## Results for change in volume per atom and distance to the site's neighbours of point defects in crystals that contain sulfur

The change in volume per atom and distance to the site's neighbours of 13 point defects in crystals that contain sulfur have been calculated with CHGNet 0.3.0, using the chgnet package. The results are collected in the following table.

| crystal | crystal structure | defect | change in volume (%) | mean distance to neighbours (Å) |
|---|---|---|---|---|
| In2CS | P3m1 | 5.56% Sn, +1% biaxial strain in the (0001) plane | -0.12 | 2.163 |
| PdS | P4_2/m | Fe-doped, cell of 32 atoms | -0.65 | 2.279 |
| ZnS | Imm2 | 6.25% P, +0.75% biaxial strain in the (110) plane | 0.44 | 2.296 |
| AlGaS3 | C2/m | 16.7% Ge | 0.34 | 2.342 |
| SnS2 | Fd-3m | 12.5% Si | -2.73 | 2.347 |
| MnGa2S4 | I-4 | 25% Zn | 0.45 | 2.356 |
| In2S3 | R-3c | Al-doped, cell of 30 atoms | -2.19 | 2.455 |
| Zn2HgSeS2 | P3m1 | Ga-doped, cell of 36 atoms | -0.65 | 2.467 |
| MnCd3S4 | I-42m | In-doped, cell of 32 atoms | 0.21 | 2.548 |
| Li2S | antifluorite | 7.69% Cl | 1.68 | 2.634 |
| LuS | rock salt | Zr-doped, cell of 32 atoms | -0.33 | 2.671 |
| TlBiS2 | R-3m | 25% P, +1.5% biaxial strain in the (0001) plane | -2.42 | 2.960 |
| Ba2TeS | R-3m | 14.3% As, −0.75% biaxial strain in the (0001) plane | 1.06 | 3.304 |

No clear relation between the change in volume per atom and the distance to the site's neighbours is seen in this table.